## Computed Grüneisen parameter, bulk modulus, entropy at 298 K and mean nearest-neighbour distance for crystals of three elements

For 7 crystals of three elements, we calculated the Grüneisen parameter, bulk modulus, entropy at 298 K and mean nearest-neighbour distance with PBEsol, using Quantum ESPRESSO, and the results are collected in the table below.

| crystal | structure | Grüneisen parameter at 300 K | bulk modulus (GPa) | entropy at 298 K (J/(K·mol of atoms)) | mean nearest-neighbour distance (Å) |
|---|---|---|---|---|---|
| BaSrTe2 | P4/mmm | 1.5 | 33.78 | 48.42 | 3.3972 |
| BaSrCl4 | P4/mmm | 1.8 | 35.73 | 39.43 | 3.0362 |
| PtIrSi | half-Heusler | 1.9 | 261.31 | 29.44 | 2.4327 |
| YOF | R-3m | 1.9 | 144.20 | 20.89 | 2.3042 |
| ScIn2N3 | P-3m1 | 2.0 | 190.49 | 21.36 | 2.2797 |
| ZrNb3C4 | Pm-3m | 1.8 | 299.35 | 16.71 | 2.2485 |
| Ti3AlN4 | Pm-3m | 1.9 | 287.05 | 14.52 | 2.0907 |

In general, the entropy at 298 K is higher where the mean nearest-neighbour distance is larger, although the trend is not strict. The trend does not hold for YOF and ScIn2N3. Although the mean nearest-neighbour distance of YOF, 2.3042 Å, is larger than that of ScIn2N3, 2.2797 Å, its entropy at 298 K is lower, at 20.89 J/(K·mol of atoms) against 21.36 J/(K·mol of atoms). The largest mean nearest-neighbour distance in the table belongs to BaSrTe2 (3.3972 Å), and the smallest belongs to Ti3AlN4 (2.0907 Å).